Listed are 9 crystals of space group R3m that contain sulfur with their elastic constant C44 and Young's modulus, as calculated with PET-OMat-S in UPET 0.3.1.

| crystal | C44 (GPa) | Young's modulus (GPa) |
|---|---|---|
| ZnAlPS | 37.01 | 104.26 |
| ZnAlAsS | 32.41 | 90.93 |
| ZnAlSbS | 25.14 | 67.32 |
| HfSeS | 23.64 | 67.37 |
| In2CS | 20.88 | 79.84 |
| Cd5Hg2S7 | 15.18 | 47.58 |
| Be4CdTeS4 | 14.56 | 74.32 |
| Mg4CdTeS4 | 14.44 | 43.52 |
| TiSn3Te4S4 | 1.33 | 12.12 |

Crystals with a higher Young's modulus generally have a higher elastic constant C44. Although the Young's modulus of In2CS is higher than that of ZnAlSbS (79.84 GPa against 67.32 GPa), its elastic constant C44 is lower (20.88 GPa against 25.14 GPa). TiSn3Te4S4 has the lowest elastic constant C44 (1.33 GPa), and ZnAlPS the highest (37.01 GPa). The elastic constant C44 averages 31.52 GPa among the 3 crystals that contain zinc and 15.00 GPa among the rest. The elastic constant C44 decreases steadily down the group: ZnAlPS 37.01 GPa, ZnAlAsS 32.41 GPa, ZnAlSbS 25.14 GPa.